The c-axis thermal expansion coefficient at 300 K and minimum direct gap of 7 crystals of three elements were calculated with LDA, using VASP, and are collected in the table.

| crystal | c-axis thermal expansion coefficient at 300 K (×10⁻⁶/K) | minimum direct gap (eV) |
|---|---|---|
| CdGeN2 | 10.9 | 1.225 |
| Ba2NCl | 12.0 | 0.728 |
| ZnGeN2 | 13.6 | 1.054 |
| NaCoO2 | 15.4 | 0.905 |
| Sr2NCl | 17.5 | 1.629 |
| Ca2PI | 21.4 | 1.609 |
| NaYSe2 | 25.9 | 2.580 |

The c-axis thermal expansion coefficient at 300 K ranges from 10.9 ×10⁻⁶/K for CdGeN2 to 25.9 ×10⁻⁶/K for NaYSe2. On the whole, the minimum direct gap is larger where the c-axis thermal expansion coefficient at 300 K is larger. NaCoO2 and CdGeN2 go against this: NaCoO2 has the larger c-axis thermal expansion coefficient at 300 K (15.4 ×10⁻⁶/K against 10.9 ×10⁻⁶/K), yet its minimum direct gap is smaller (0.905 eV against 1.225 eV). Averaged over the 4 crystals that contain nitrogen, the c-axis thermal expansion coefficient at 300 K is 13.5 ×10⁻⁶/K, against 20.9 ×10⁻⁶/K for the rest.